The Poisson's ratio and band gap of 9 crystals of space group R-3m that contain oxygen follow. They were calculated with VASP, using PBEsol.

```
crystal     Poisson's ratio  band gap (eV)
Mg2Ga3InO8           0.3082           2.65
Cs2HgS2O6            0.3844           1.57
Al3GaAg4O8           0.3405           1.30
AlGa3Ag4O8           0.3523           0.88
Cs2Sn2O3             0.2042           0.84
Al2CO                0.2292           0.60
Cu7AgO4              0.4802           0.40
CoPdO2               0.3298           0.00
Ni3O2                0.4065           0.00
```

For the 3 crystals that contain gallium, the band gap averages 1.61 eV. The remaining crystals average 0.57 eV. The band gap does not predict the Poisson's ratio here. No clear tendency is visible.